We calculate the mean nearest-neighbour distance and density of 7 crystals of space group P4/mmm. We use PET-OMat-S and run the calculations in UPET. The table below shows the results. The column of mean atomic mass needs no calculation. The formula determines it.

| crystal | mean nearest-neighbour distance (Å) | density (g/cm³) | mean atomic mass (u) |
|---|---|---|---|
| FeAuPd6 | 2.7348 | 12.10 | 111.4 |
| GaInSb2 | 2.9896 | 6.65 | 107.0 |
| MgZnSe2 | 2.7220 | 5.09 | 61.9 |
| PdRuSi4 | 2.4599 | 5.65 | 53.3 |
| La2AlCoO6 | 2.0582 | 6.88 | 46.0 |
| BaSr2Ti3O9 | 2.1396 | 5.30 | 40.0 |
| Ca2CdNiO6 | 2.0849 | 4.46 | 34.7 |

The mean nearest-neighbour distance and the mean atomic mass tend to rise together. A larger mean nearest-neighbour distance usually goes with a higher mean atomic mass. An exception is GaInSb2 against FeAuPd6: GaInSb2 has the larger mean nearest-neighbour distance of the two (2.9896 Å against 2.7348 Å), yet its mean atomic mass of 107.0 u is lower than that of FeAuPd6 (111.4 u).